The table below lists shear modulus, minimum optical phonon frequency and elastic constant C13 for 8 crystals of two elements, all calculated with AM05 in SIESTA 5.4.2.

```
crystal	structure	shear modulus (GPa)	min. optical phonon at Γ (cm⁻¹)	C13 (GPa)
GaAs	wurtzite	42	55.77	27.2
InP	wurtzite	32	52.12	33.9
NiSb	NiAs type	56	137.62	92.8
NbN	WC type	229	528.84	144.1
WN	WC type	187	482.73	284.6
NaAu2	P6/mmm	23	10.43	37.4
TaN	WC type	258	535.41	158.8
NaIn2	P6/mmm	10	35.43	21.9
```

For the minimum optical phonon frequency, the extremes are TaN (535.41 cm⁻¹) and NaAu2 (10.43 cm⁻¹). The shear modulus and the minimum optical phonon frequency tend to go up together: where the shear modulus is higher, the minimum optical phonon frequency is mostly higher as well.

Look at NaAu2 and NaIn2 to see that the rule is not strict: NaAu2 has a higher shear modulus (23 GPa against 10 GPa), but a lower minimum optical phonon frequency (10.43 cm⁻¹ against 35.43 cm⁻¹). If we split the table, the 3 crystals that contain nitrogen average 515.66 cm⁻¹ in minimum optical phonon frequency, the remaining ones 58.27 cm⁻¹.